Below, 9 crystals that contain nitrogen are compared by their density of states near the Fermi level, density and Fermi velocity, each calculated with rev-vdW-DF2 as implemented in VASP.

```json
[
  {"crystal": "BN (WC type)", "DOS within 0.2 eV of the Fermi level (states/eV per atom)": 0.22, "density (g/cm³)": 3.49, "mean Fermi velocity (×10⁵ m/s)": 8.618},
  {"crystal": "HfNbN2 (P4/mmm)", "DOS within 0.2 eV of the Fermi level (states/eV per atom)": 0.44, "density (g/cm³)": 11.08, "mean Fermi velocity (×10⁵ m/s)": 8.359},
  {"crystal": "TiN (rock salt)", "DOS within 0.2 eV of the Fermi level (states/eV per atom)": 0.42, "density (g/cm³)": 5.43, "mean Fermi velocity (×10⁵ m/s)": 6.997},
  {"crystal": "MoN (WC type)", "DOS within 0.2 eV of the Fermi level (states/eV per atom)": 0.55, "density (g/cm³)": 9.07, "mean Fermi velocity (×10⁵ m/s)": 6.199},
  {"crystal": "TiWCN (R3m)", "DOS within 0.2 eV of the Fermi level (states/eV per atom)": 0.35, "density (g/cm³)": 10.64, "mean Fermi velocity (×10⁵ m/s)": 5.969},
  {"crystal": "SiGeN2 (P-6m2)", "DOS within 0.2 eV of the Fermi level (states/eV per atom)": 0.47, "density (g/cm³)": 4.50, "mean Fermi velocity (×10⁵ m/s)": 4.955},
  {"crystal": "CrN (WC type)", "DOS within 0.2 eV of the Fermi level (states/eV per atom)": 0.70, "density (g/cm³)": 6.85, "mean Fermi velocity (×10⁵ m/s)": 3.308},
  {"crystal": "FeBN2 (P-6m2)", "DOS within 0.2 eV of the Fermi level (states/eV per atom)": 0.45, "density (g/cm³)": 3.68, "mean Fermi velocity (×10⁵ m/s)": 3.100},
  {"crystal": "PaN (wurtzite)", "DOS within 0.2 eV of the Fermi level (states/eV per atom)": 1.29, "density (g/cm³)": 11.15, "mean Fermi velocity (×10⁵ m/s)": 1.911}
]
```

- The density of states near the Fermi level and the Fermi velocity tend to run counter to each other, with a higher density of states near the Fermi level generally accompanied by a lower Fermi velocity.
- HfNbN2 does not fit this tendency: its density of states near the Fermi level is higher than that of TiWCN (0.44 states/eV per atom against 0.35 states/eV per atom), yet its Fermi velocity is higher (8.359 ×10⁵ m/s against 5.969 ×10⁵ m/s).
- The highest Fermi velocity in the table belongs to BN (8.618 ×10⁵ m/s), and the lowest to PaN (1.911 ×10⁵ m/s).